The minimum direct gap, volume per atom and density given here for 14 crystals that contain lead are calculated values (LDA, SIESTA 5.4.2).

| crystal | structure | minimum direct gap (eV) | volume per atom (Å³) | density (g/cm³) |
|---|---|---|---|---|
| PbBi2Te4 | R-3m | 0.378 | 33.10 | 8.1 |
| ZrPbSeO2 | P4/mmm | 1.071 | 18.22 | 7.5 |
| MgPbO2 | P4/nmm | 1.684 | 17.26 | 6.3 |
| CdPbS2 | P-4m2 | 1.303 | 29.00 | 5.5 |
| ScTaPb2O6 | P4/mmm | 1.814 | 12.97 | 9.4 |
| Sc2PbB2O7 | R32 | 4.237 | 16.17 | 3.7 |
| RbNaPb2F6 | P4/mmm | 3.288 | 19.56 | 5.4 |
| ZrTiPb2O6 | I4mm | 2.480 | 12.95 | 8.3 |
| ZrSnPb2O6 | I4/m | 2.312 | 13.52 | 8.8 |
| SnPbF4 | P4/nmm | 3.305 | 14.94 | 7.4 |
| Pb3TeSe2 | C2/c | 0.354 | 29.65 | 8.5 |
| Pb3SeO6 | Cmcm | 1.222 | 18.30 | 7.2 |
| PbTe | P6_3/mmc | 0.983 | 40.93 | 6.8 |
| HfPbO3 | P4mm | 2.516 | 13.73 | 10.5 |

A larger minimum direct gap is mostly accompanied by a smaller volume per atom in this table. Compared with ScTaPb2O6, Sc2PbB2O7 has a larger minimum direct gap (4.237 eV against 1.814 eV) and nevertheless a larger volume per atom (16.17 Å³ against 12.97 Å³). The same deviation occurs for RbNaPb2F6 relative to MgPbO2. The larger minimum direct gap belongs to RbNaPb2F6 (3.288 eV vs. 1.684 eV), but its volume per atom is larger (19.56 Å³ vs. 17.26 Å³).

Volumes calculated with LDA tend to fall slightly below measured values, so the densities are slightly overestimated. Calculations of this kind do not establish whether all of these crystals can be synthesized. Some of them exist only as computed structures.